Table of density, minimum direct gap, formation energy and volume per atom: crystals that contain gallium

Listed below are 8 crystals that contain gallium with their density, minimum direct gap, formation energy and volume per atom. All values were calculated with PBEsol, using VASP 6.6.1.

```
crystal	structure	density (g/cm³)	minimum direct gap (eV)	formation energy (eV/atom)	volume per atom (Å³)
YAl2GaO6	Cm	4.58	3.27	-2.86	11.2
YGaO3	P6_3/mmc	5.59	2.95	-2.84	12.3
Sc3GaIn2N6	C2/m	6.30	2.12	-0.97	11.4
YGa2InN4	I-4	6.02	1.59	-0.65	13.8
BaLi3GaTe4	P-43m	4.18	1.25	-0.68	32.6
Ga2CdTe4	I-4	5.76	1.11	-0.32	31.4
Sr3NbGaO7	I4mm	5.54	1.03	-2.80	13.4
GaSb3N4	P3m1	5.66	0.66	0.36	18.0
```

On the whole, the minimum direct gap is smaller where the formation energy is higher. YGa2InN4 goes against this. Its formation energy is higher than that of Sr3NbGaO7 (-0.65 eV/atom against -2.80 eV/atom), yet its minimum direct gap is larger (1.59 eV against 1.03 eV). The formation energy hardly differs between YGaO3 and Sr3NbGaO7, -2.84 eV/atom and -2.80 eV/atom. Their minimum direct gap does: 2.95 eV and 1.03 eV. The minimum direct gap ranges from 0.66 eV for GaSb3N4 to 3.27 eV for YAl2GaO6. Mean minimum direct gap: 2.60 eV for the 3 crystals that contain yttrium, 1.23 eV for the rest.